A table of band gap, ionisation energy and electron affinity for films with (110) faces

Calculations with PBEsol in GPAW 26.7.0 supply the band gap, ionisation energy and electron affinity of 11 films with (110) faces, which the following table sets side by side. The structures come from an earlier relaxation with PBE.

| crystal | crystal structure | film | band gap (eV) | ionisation energy (eV) | electron affinity (eV) |
|---|---|---|---|---|---|
| GeSn(110) | zinc blende | 11.0 Å, H-capped | 0.3 | 4.5 | 4.2 |
| InAs(110) | zinc blende | 13.1 Å | 0.5 | 4.9 | 4.4 |
| CdO(110) | zinc blende | 10.9 Å | 0.5 | 5.8 | 5.3 |
| InCuSe2(110) | I-42d | 6.2 Å | 0.8 | 5.2 | 4.4 |
| BaO(110) | rock salt | 6.0 Å | 0.9 | 2.5 | 1.7 |
| Si(110) | Ia-3 | 7.1 Å, H-capped | 1.1 | 4.7 | 3.6 |
| GaN(110) | zinc blende | 11.2 Å | 1.5 | 5.8 | 4.4 |
| GaAs(110) | zinc blende | 4.1 Å | 1.6 | 5.2 | 3.6 |
| CaHF(110) | half-Heusler | 7.7 Å | 4.2 | 5.0 | 0.8 |
| KCl(110) | CsCl type | 13.6 Å | 4.2 | 5.6 | 1.4 |
| Li2BrCl(110) | P4/mmm | 10.7 Å | 5.4 | 6.8 | 1.4 |

Where the band gap is larger, the electron affinity tends to be smaller. Compare InCuSe2(110) with GeSn(110). The band gap is larger for InCuSe2(110), 0.8 eV against 0.3 eV, and still the electron affinity of InCuSe2(110) is larger: 4.4 eV against 4.2 eV. GaN(110) likewise defies the tendency when set against BaO(110). Its band gap reaches 1.5 eV, while BaO(110) stops at 0.9 eV. Yet the electron affinity of GaN(110), 4.4 eV, is larger than that of BaO(110), 1.7 eV. CdO(110) has the largest electron affinity in the table, 5.3 eV, while CaHF(110) has the smallest, 0.8 eV.